Results for crystals of space group Pmn2_1 that contain silicon: density of states near the Fermi level, density, lattice parameter b and formation energy

Listed here are density of states near the Fermi level, density, lattice parameter b and formation energy for 8 crystals of space group Pmn2_1 that contain silicon. The values were obtained from calculations with HSE06 in the unnamed code.

```
crystal   DOS within 0.2 eV of the Fermi level (states/eV per atom)  density (g/cm³)   b (Å)  formation energy (eV/atom)
CoPtSiGe                                                       0.11             10.7  5.3405                      −0.436
TiNiSi2                                                        0.20              5.3  5.4940                      −0.580
ZrNiSi2                                                        0.20              6.0  5.6873                      −0.690
HfNiSi2                                                        0.21              8.7  5.6716                      −0.597
NiPtSi2                                                        0.23              9.6  5.3747                      −0.650
NiPtSiGe                                                       0.23             10.4  5.4844                      −0.561
PdPtSiGe                                                       0.23             10.8  5.7259                      −0.668
TiPtSiGe                                                       0.27              9.0  5.5936                      −0.632
```

In general, the formation energy is lower where the lattice parameter b is larger. One exception is given by TiNiSi2 and NiPtSi2, with values of lattice parameter b of 5.4940 Å and 5.3747 Å and values of formation energy of −0.580 eV/atom and −0.650 eV/atom. Here the crystal with the larger lattice parameter b, TiNiSi2, has the higher formation energy.

At the top of the range in lattice parameter b stands PdPtSiGe with 5.7259 Å. At the bottom stands CoPtSiGe with 5.3405 Å. No monotonic trend in lattice parameter b is found down the group in the series TiNiSi2 5.4940 Å, ZrNiSi2 5.6873 Å, HfNiSi2 5.6716 Å, in which only one element is varied. Whether all of these crystals can be made is not shown by calculations of this kind, and some exist only on paper.